Calculated density, bulk modulus, mean nearest-neighbour distance and lattice parameter c for crystals with the hcp structure

We calculated the density, bulk modulus, mean nearest-neighbour distance and lattice parameter c for 6 crystals with the hcp structure, using GFN1-xTB in tblite 0.8.0, and collected the results in the table that follows.

```
crystal  density (g/cm³)  bulk modulus (GPa)  mean nearest-neighbour distance (Å)  c (Å)
Ag                 9.472               113.2                               2.9788  4.922
Ti                 4.344               152.5                               2.9559  4.836
Pd                11.134               149.2                               2.7621  4.804
Ir                20.721               208.2                               2.7572  4.679
Rh                11.884               191.4                               2.7118  4.516
Ru                11.941               215.0                               2.6868  4.351
```

Of all the crystals here, the bulk modulus is highest for Ru (215.0 GPa) and lowest for Ag (113.2 GPa). If you sort by bulk modulus, the lattice parameters c tend to drop as you go, so a higher bulk modulus mostly goes with a smaller lattice parameter c. The tendency does not hold for every pair. Ti has the higher bulk modulus (152.5 GPa against 149.2 GPa for Pd), yet its lattice parameter c of 4.836 Å is larger than that of Pd, at 4.804 Å.